## Crystals that contain molybdenum, elastic constant C12, density of states near the Fermi level and elastic constant C11

The table holds 12 crystals that contain molybdenum with their elastic constant C12, density of states near the Fermi level and elastic constant C11, all calculated with PBE using VASP 6.6.1.

| crystal | structure | C12 (GPa) | DOS within 0.2 eV of the Fermi level (states/eV per atom) | C11 (GPa) |
|---|---|---|---|---|
| GaMoSi | P3_212 | 78.8 | 0.51 | 335.3 |
| TiMoCS | P-6m2 | 96.7 | 0.46 | 308.6 |
| TiMo2 | I4/mmm | 98.2 | 0.80 | 380.4 |
| CaMoO3 | cubic perovskite | 105.3 | 0.37 | 354.6 |
| AlMoN2 | P3m1 | 130.9 | 0.77 | 272.6 |
| TiMoC | P3m1 | 148.5 | 0.62 | 396.2 |
| TiTaMo2 | Heusler | 157.6 | 1.22 | 283.4 |
| TiTaMo2 | P4/mmm | 157.7 | 1.27 | 274.8 |
| ZrMoN2 | P-3m1 | 160.2 | 0.34 | 444.0 |
| TiMoN2 | P6_3/mmc | 176.4 | 0.61 | 528.8 |
| Nb2MoCN2 | P-6m2 | 205.3 | 0.32 | 546.2 |
| AlMo3 | Cu3Au type | 222.9 | 0.80 | 193.6 |

The density of states near the Fermi level runs from 0.32 states/eV per atom for Nb2MoCN2 up to 1.27 states/eV per atom for TiTaMo2 (P4/mmm). As a rough rule, a higher elastic constant C11 comes with a lower density of states near the Fermi level in these crystals. I note TiMo2 as an exception. Against TiMoCS, it has the higher elastic constant C11 (380.4 GPa against 308.6 GPa), while its density of states near the Fermi level is higher (0.80 states/eV per atom against 0.46 states/eV per atom). TiMoN2 and CaMoO3 likewise do not fit. I get a higher elastic constant C11 for TiMoN2 (528.8 GPa) than for CaMoO3 (354.6 GPa), and still the density of states near the Fermi level of TiMoN2 (0.61 states/eV per atom) is higher than that of CaMoO3 (0.37 states/eV per atom). AlMoN2 and TiTaMo2 (P4/mmm) have nearly the same elastic constant C11 (272.6 GPa and 274.8 GPa), but clearly different densities of states near the Fermi level (0.77 states/eV per atom and 1.27 states/eV per atom).